Calculated density of states near the Fermi level and Fermi velocity of crystals of space group Fm-3m

The density of states near the Fermi level and Fermi velocity below were calculated for 12 crystals of space group Fm-3m with r2SCAN, using VASP. All crystal structures had first been relaxed with PBEsol. The column of mean atomic mass follows directly from each formula.

\begin{tabular}{lrrr}
\hline
crystal & DOS within 0.2 eV of the Fermi level (states/eV per atom) & mean atomic mass (u) & mean Fermi velocity (×10⁵ m/s) \\
\hline
Ni3Pd & 1.018 & 70.6 & 3.6 \\
GaOs3 & 0.935 & 160.1 & 2.9 \\
GaFe3 & 0.921 & 59.3 & 3.0 \\
AlFe3 & 0.917 & 48.6 & 3.1 \\
GaRu3 & 0.910 & 93.2 & 2.6 \\
AlRu3 & 0.893 & 82.5 & 2.6 \\
CsRb3 & 0.881 & 97.3 & 5.8 \\
AlCo3 & 0.740 & 50.9 & 3.5 \\
Fe3Si & 0.682 & 48.9 & 4.2 \\
LaMg3 & 0.422 & 53.0 & 6.5 \\
Li3Hg & 0.385 & 55.4 & 8.5 \\
AlCu3 & 0.253 & 54.4 & 12.3 \\
\hline
\end{tabular}

The density of states near the Fermi level is mostly lower where the Fermi velocity is higher. Against this tendency, the Fermi velocity of Ni3Pd exceeds that of AlRu3 (3.6 ×10⁵ m/s against 2.6 ×10⁵ m/s), while its density of states near the Fermi level is higher: 1.018 states/eV per atom against 0.893 states/eV per atom. The 3 entries that contain gallium average 2.8 ×10⁵ m/s in Fermi velocity, against 5.6 ×10⁵ m/s for all other entries.